### Outward shift of the neighbours, maximum shift of a host atom and defect formation energy for a set of point defects in crystals that contain selenium: calculated values

The table below lists the outward shift of the neighbours, maximum shift of a host atom and defect formation energy of 17 point defects in crystals that contain selenium, calculated with PET-OMat-S in UPET.

```
crystal      crystal structure                                             defect  mean outward shift of neighbours (Å)  max. shift of a host atom (Å)  defect formation energy (eV)
Mn2SeS                    R-3m                       Se vacancy, cell of 27 atoms                                 0.142                            0.1                         2.348
AlInCu2Se4               P-3m1                       Al vacancy, cell of 31 atoms                                 0.140                            0.7                         3.451
Mg2SnPbSe4                Pmm2  Sn-on-Mg antisite (site 1 of 2), cell of 32 atoms                                 0.129                            0.2                         1.608
Pb7TeSe5S                  R3m         Pb vacancy (site 5 of 7), cell of 41 atoms                                 0.102                            0.1                         1.494
Cd7Se2S5                   R3m   Se-on-S antisite (site 1 of 5), cell of 42 atoms                                 0.085                            0.1                         0.057
BiSbTe2Se                    –         Bi-on-Sb antisite, sheet, cell of 20 atoms                                 0.044                            0.1                        -0.263
LaSe                 rock salt                       Se vacancy, cell of 31 atoms                                 0.041                            0.0                         4.519
LiIn2CuSe4                 I-4                       Se vacancy, cell of 31 atoms                                 0.020                            0.6                         1.934
SnPb4TeSe4                  Cm  Sn-on-Se antisite (site 2 of 4), cell of 30 atoms                                 0.005                            0.1                         2.462
KNi2Se2                 I4/mmm                       Ni vacancy, cell of 24 atoms                                 0.000                            0.1                         0.176
ZrSnSe4                   Imma                Zr-on-Sn antisite, cell of 24 atoms                                -0.050                            0.1                        -3.084
CdCu2GeSe4               I-42m                Cu-on-Ge antisite, cell of 32 atoms                                -0.053                            0.2                         0.966
FeCu2Se2S                 P3m1  Fe-on-Cu antisite (next to 4 S), cell of 36 atoms                                -0.057                            0.2                        -0.305
Zn2SeS                   P-4m2                       Zn vacancy, cell of 31 atoms                                -0.070                            0.2                         3.484
Cr2TeSe                  P-3m1                Se-on-Te antisite, cell of 32 atoms                                -0.096                            0.1                        -0.478
Cd3Se2S                  I-4m2        Cd vacancy (next to 4 Se), cell of 29 atoms                                -0.199                            0.2                         3.364
Mg2Zn3Te4Se                R3m        Mg vacancy (next to 4 Te), cell of 29 atoms                                -0.261                            0.3                         3.024
```

For the crystals listed, the outward shift of the neighbours gives no reliable indication of the maximum shift of a host atom. For the 3 crystals that contain lead, the outward shift of the neighbours averages 0.079 Å. The corresponding figure for the other crystals is -0.022 Å. The Se vacancy in Mn2SeS and the Al vacancy in AlInCu2Se4 have nearly the same outward shift of the neighbours (0.142 Å and 0.140 Å), yet their maximum shifts of a host atom differ clearly, at 0.1 Å and 0.7 Å. All defects are treated as neutral, and their energies refer to atoms exchanged with the pure elements.